**Calculated density and elastic constant C33 of crystals that contain sulfur**

For 16 crystals that contain sulfur, the density and elastic constant C33 given here were calculated with PBEsol, using VASP.

| crystal | density (g/cm³) | C33 (GPa) |
|---|---|---|
| MgS (R3m) | 2.076 | 85 |
| Be5SeS4 (I-4m2) | 2.849 | 153 |
| LiGaS2 (P3m1) | 2.973 | 62 |
| Al2TeS2 (I4_1md) | 3.284 | 52 |
| KNbS3 (R3m) | 3.315 | 78 |
| LaAlS3 (I-4m2) | 3.428 | 124 |
| Ga2CuPS2 (I-4m2) | 4.361 | 121 |
| ZnCd3S4 (P-4m2) | 4.727 | 83 |
| Cd2HgSeS2 (I-4m2) | 6.016 | 69 |
| MgPbSeS (P4/mmm) | 6.039 | 136 |
| NaIrS2 (P-3m1) | 6.506 | 96 |
| Cd3Se2S (P-3m1) | 6.780 | 112 |
| InTlS2 (R-3m) | 6.791 | 84 |
| ZnPbS2 (R-3m) | 6.870 | 124 |
| CdHg3TeS3 (P3m1) | 7.089 | 85 |
| TlNi2S2 (I4/mmm) | 7.396 | 65 |

The elastic constant C33 is highest for Be5SeS4 and lowest for Al2TeS2, with values of 153 GPa and 52 GPa. In this table, the density and the elastic constant C33 show no clear relation to each other.

With densities of 6.016 g/cm³ and 6.039 g/cm³, Cd2HgSeS2 and MgPbSeS are almost alike in this respect, yet their elastic constants C33 of 69 GPa and 136 GPa are clearly apart. The 4 crystals that contain selenium have a mean elastic constant C33 of 118 GPa, and the others one of 88 GPa.